A table of point defects in crystals that contain silicon: gap between filled and empty levels, distance to the site's neighbours and maximum atomic spin moment

The table brings together 6 point defects in crystals that contain silicon and their gap between filled and empty levels, distance to the site's neighbours and maximum atomic spin moment, every figure the result of a calculation with HSE06, run in VASP 6.6.1.

| crystal | crystal structure | defect | gap between filled and empty levels (eV) | mean distance to neighbours (Å) | max. spin moment of an atom (μB) |
|---|---|---|---|---|---|
| Si | Cmcm | Mo-doped, cell of 36 atoms | 0.8 | 2.451 | 1.7 |
| Cu2SiS3 | Cc | 25% V | 0.9 | 2.244 | 1.3 |
| SiC | zinc blende | 12.5% V | 1.2 | 1.949 | 1.0 |
| ZnSiO3 | R3m | 16.7% N | 1.6 | 1.811 | 0.6 |
| Si2SnN4 | Cc | O-doped, cell of 28 atoms | 0.9 | 1.705 | 0.3 |
| SiO2 | P6_322 | Br-doped, cell of 36 atoms | 1.9 | 2.438 | 0.2 |

Where the gap between filled and empty levels is larger, the maximum atomic spin moment is usually smaller. One pair that breaks the pattern is SiC with 12.5% V and O-doped Si2SnN4. Although SiC with 12.5% V has a larger gap between filled and empty levels (1.2 eV, compared with 0.9 eV for O-doped Si2SnN4), its maximum atomic spin moment is larger (1.0 μB, compared with 0.3 μB). For gap between filled and empty levels, Br-doped SiO2 sits at the upper end of the table with 1.9 eV and Mo-doped Si at the lower end with 0.8 eV.